## Calculated formation energy and mean nearest-neighbour distance of crystals that contain germanium

Below are formation energy and mean nearest-neighbour distance of 15 crystals that contain germanium, all computed with rev-vdW-DF2 using VASP 6.6.1.

```
crystal            formation energy (eV/atom)  mean nearest-neighbour distance (Å)
GeF2 (rutile)                          -2.043                               2.2174
Al2Ge2O5 (P-3m1)                       -1.955                               2.0684
GeICl (Pnma)                           -0.781                               2.5489
GaGeSbS4 (R3m)                         -0.430                               2.5373
GeS (Pnma)                             -0.398                               2.4608
GaInGe2Se5 (P3m1)                      -0.356                               2.7021
Ge2BiSb3S8 (R3m)                       -0.347                               2.6773
GeSnSb4Te4S4 (Cm)                      -0.228                               2.7105
Ga2GeTe4 (R3m)                         -0.170                               2.8014
GaInGe2Te5 (R3m)                       -0.166                               2.8653
GeSnTe2 (P4/nmm)                        0.034                               3.0297
SiGeSn2 (Pm)                            0.097                               2.5457
NbSi6Ge2C5 (R3m)                        0.127                               2.0539
NbGe2Sb (P3m1)                          0.272                               2.6856
GeSn6C5 (P3m1)                          0.758                               2.2385
```

GeSnTe2 shows the largest mean nearest-neighbour distance here (3.0297 Å), while NbSi6Ge2C5 shows the smallest (2.0539 Å). No clear link between the mean nearest-neighbour distance and the formation energy appears here. With almost equal mean nearest-neighbour distances of 2.0684 Å and 2.0539 Å, Al2Ge2O5 and NbSi6Ge2C5 still differ clearly in formation energy: -1.955 eV/atom against 0.127 eV/atom. Calculations of this kind do not show whether all of these crystals can be made, and some exist only on paper.